Point defects in crystals that contain phosphorus: computed substitution energy, change in volume per atom and maximum gap near the Fermi level

Listed below are the substitution energy, change in volume per atom and maximum gap near the Fermi level of 7 point defects in crystals that contain phosphorus. The values were calculated with VASP 6.6.1 at the PBEsol level.

| crystal | crystal structure | defect | substitution energy (eV) | change in volume (%) | max. gap near the Fermi level (eV) |
|---|---|---|---|---|---|
| AlIn3P4 | P-42m | Pb-doped, −2.4% biaxial strain in the (001) plane, cell of 32 atoms | 2.40 | 2.00 | 0.6 |
| PtP2 | Pa-3 | Te-doped, cell of 48 atoms | 2.38 | 1.62 | 1.0 |
| AlIn4P5 | R3m | Pb-doped, cell of 30 atoms | 1.57 | 1.62 | 0.4 |
| InP | zinc blende | Hf-doped, cell of 32 atoms | 0.26 | -0.06 | 0.9 |
| Al6As5P | Cm | Zn-doped, cell of 36 atoms | 1.30 | -0.20 | 1.3 |
| Al3In2AsP4 | R3m | Mg-doped, cell of 40 atoms | 0.22 | -0.41 | 1.2 |
| Al6P5N | P31m | O-doped, cell of 36 atoms | -2.20 | -2.00 | 1.3 |

As a general tendency, crystals whose substitution energy is higher also have a larger change in volume per atom. An exception is provided by Zn-doped Al6As5P and Hf-doped InP: Zn-doped Al6As5P has the higher substitution energy (1.30 eV against 0.26 eV), yet its change in volume per atom is smaller (-0.20 % against -0.06 %). The upper end of the change in volume per atom range is occupied by Pb-doped AlIn3P4 (2.00 %) and the lower end by O-doped Al6P5N (-2.00 %). Only neutral defects are included, and the pure elements are taken as the reservoir for exchanged atoms.